The table below lists the distance to the site's neighbours, change in volume per atom and density of states near the Fermi level of 8 point defects in crystals that contain palladium. I calculated all values with r2SCAN+SOC in the unnamed plane-wave code.

```
crystal     crystal structure                      defect  mean distance to neighbours (Å)  change in volume (%)  DOS within 0.4 eV of the Fermi level (states/eV per atom)
Cu3Pd              Cu3Au type                    16.7% Au                             2.66                 6.490                                                      0.305
NiPd2IrGe2             P4/nmm                      25% In                             2.66                 4.493                                                      0.320
In3Pd2                  P-3m1                    11.1% Pb                             2.83                 2.113                                                      0.282
TiPd3                P6_3/mmc                    8.33% Au                             2.78                 1.156                                                      0.622
ScInPdPt                F-43m  Tl-doped, cell of 32 atoms                             2.88                 0.337                                                      0.461
AlPd                    P2_13  Zn-doped, cell of 32 atoms                             2.63                 0.012                                                      0.289
Pd                        fcc  Si-doped, cell of 27 atoms                             2.71                -0.799                                                      1.428
Pd5SnP                 P4/mmm  Ge-doped, cell of 28 atoms                             2.80                -1.027                                                      0.393
```

Among these crystals, knowing the distance to the site's neighbours tells me little about the density of states near the Fermi level.